# Mean nearest-neighbour distance and surface energy, calculated for films that contain aluminium

Calculated with CHGNet 0.3.0 in the chgnet package, the mean nearest-neighbour distance and surface energy of 17 films that contain aluminium are listed here.

```
crystal,crystal structure,film,mean nearest-neighbour distance (Å),surface energy (J/m²)
AlGaIn2N4(11-20),P3m1,8.4 Å,1.951,0.725
AlCuTe2(110),I-42d,8.5 Å,2.556,0.197
AlGa2As3(11-20),P3m1,4.0 Å,2.406,0.341
NaAlO2(11-20),R-3m,8.6 Å,1.978,0.947
K2NaAlAs2(010),Ibam,22.7 Å,2.886,-0.020
LiAlO2(11-20),R-3m,5.6 Å,1.863,1.415
Al2Se3(010),Cc,10.0 Å,2.396,0.226
AlP(110),zinc blende,9.7 Å,2.353,0.533
Sc3AlN4(010),C2/m,7.7 Å,2.060,1.490
AlGa4As4P(010),Cm,4.0 Å,2.375,0.333
GaAl3N4(010),Cm,4.7 Å,1.842,1.546
GaAlN2(11-20),R3m,7.8 Å,1.867,1.333
Li2VAlO4(100),Pmmn,6.0 Å,1.869,0.401
NbAlO4(010),Cmmm,12.9 Å,1.922,0.357
GaAlP2(11-20),P3m1,9.6 Å,2.354,0.446
AlInSbN(11-20),P3m1,5.8 Å,2.119,0.222
AlGa2AsP2(100),I-4m2,5.9 Å,2.358,0.437
```

A higher surface energy tends to go with a smaller mean nearest-neighbour distance, with some exceptions. AlP(110) and NbAlO4(010) go against this tendency. The surface energy of AlP(110) is 0.533 J/m² and that of NbAlO4(010) is 0.357 J/m², but the mean nearest-neighbour distance of AlP(110), 2.353 Å, is larger than that of NbAlO4(010), 1.922 Å. Averaged over the 5 crystals that contain nitrogen, the surface energy is 1.063 J/m², against 0.468 J/m² for the rest.